Calculated Young's modulus, longitudinal speed of sound and transverse speed of sound of crystals of two elements

Calculations with MEAM in LAMMPS 22 Jul 2025 were carried out for 10 crystals of two elements. The table gives the resulting Young's modulus, longitudinal speed of sound and transverse speed of sound.

```
crystal            Young's modulus (GPa)  longitudinal speed of sound (km/s)  transverse speed of sound (km/s)
AlN (zinc blende)                 183.60                               10.01                               4.5
Si7C (P-43m)                      164.38                                8.93                               5.2
Fe5Ni (C2/m)                      184.84                                5.76                               3.0
SiC (wurtzite)                    360.19                               11.47                               6.7
Ni4Pt3 (C2/m)                     187.70                                4.54                               2.1
Ni3Pd (Cmmm)                      203.83                                5.48                               2.8
ZrAg (R-3m)                        90.76                                4.15                               2.0
AlN (wurtzite)                    191.58                               10.06                               4.6
AlPt (R-3m)                       130.25                                4.69                               1.9
ZrAg (P4/nmm)                      79.39                                4.14                               1.9
```

The Young's modulus ranges from 79.39 GPa for ZrAg (P4/nmm) to 360.19 GPa for SiC. Crystals with a higher longitudinal speed of sound tend to have a higher Young's modulus as well. AlN (zinc blende) and Ni3Pd run against this tendency. AlN (zinc blende) has the higher longitudinal speed of sound of the two (10.01 km/s against 5.48 km/s), yet its Young's modulus is lower (183.60 GPa against 203.83 GPa).